The following table reports calculated values of the density and volume per atom for 10 crystals of two elements, obtained at the MEAM level in LAMMPS 22 Jul 2025.

| crystal | density (g/cm³) | volume per atom (Å³) |
|---|---|---|
| Li7Mg (Im-3m) | 0.731 | 20.7 |
| CoPd (NiAs type) | 10.432 | 13.2 |
| CrNi3 (P-6m2) | 8.448 | 11.2 |
| NiCu3 (R-3m) | 8.951 | 11.6 |
| Co5Ni4 (I4/mmm) | 8.889 | 11.0 |
| Al3Pt5 (Pbam) | 15.284 | 14.3 |
| PtMo (WC type) | 16.051 | 15.1 |
| AlNi (R-3m) | 5.537 | 12.8 |
| Co4Cu3 (P3m1) | 8.835 | 11.4 |
| NiCu (WC type) | 8.931 | 11.4 |

Within this table, the density and the volume per atom show no clear relation to each other. Throughout, density is obtained as the mean atomic mass over the volume per atom, where a mass in u divided by a volume in Å³ is converted to g/cm³ by the factor 1.6605. Co5Ni4 has the smallest volume per atom in the table, 11.0 Å³, whereas that of Li7Mg, 20.7 Å³, is the largest.